Refractive index at 589 nm with excitons and exciton binding energy across crystals that contain tantalum

Take 8 crystals that contain tantalum. Their refractive index at 589 nm with excitons and exciton binding energy were worked out with HSE06+BSE in VASP, and that is what the table shows. The crystal structures were relaxed beforehand with HSE06, and these calculations start from those structures. Keep in mind that the mean atomic mass is fixed by the formula and isn't calculated.

```
crystal            refractive index at 589 nm, with excitons  mean atomic mass (u)  binding energy of the lowest direct exciton (eV)
YTaO4 (P2/c)                                           2.183                    56                                               1.1
LiTaNbAgO6 (R3)                                        2.356                    48                                               0.5
TaNbO5 (Cm)                                            2.140                    51                                               0.7
Ba2TaAlO6 (Fm-3m)                                      2.131                    58                                               1.0
Ba2YTaO6 (C2/m)                                        2.132                    64                                               0.8
Ta2O5 (Pbam)                                           2.030                    63                                               0.8
LiTa2AgO6 (R3)                                         2.305                    57                                               0.4
LiTaO3 (R3c)                                           2.295                    47                                               0.5
```

On the whole, the higher the refractive index at 589 nm with excitons, the smaller the exciton binding energy, as a rule rather than without fail. The tendency does not hold for every pair. YTaO4 has the higher refractive index at 589 nm with excitons (2.183 against 2.030 for Ta2O5), yet its exciton binding energy of 1.1 eV is larger than that of Ta2O5, at 0.8 eV.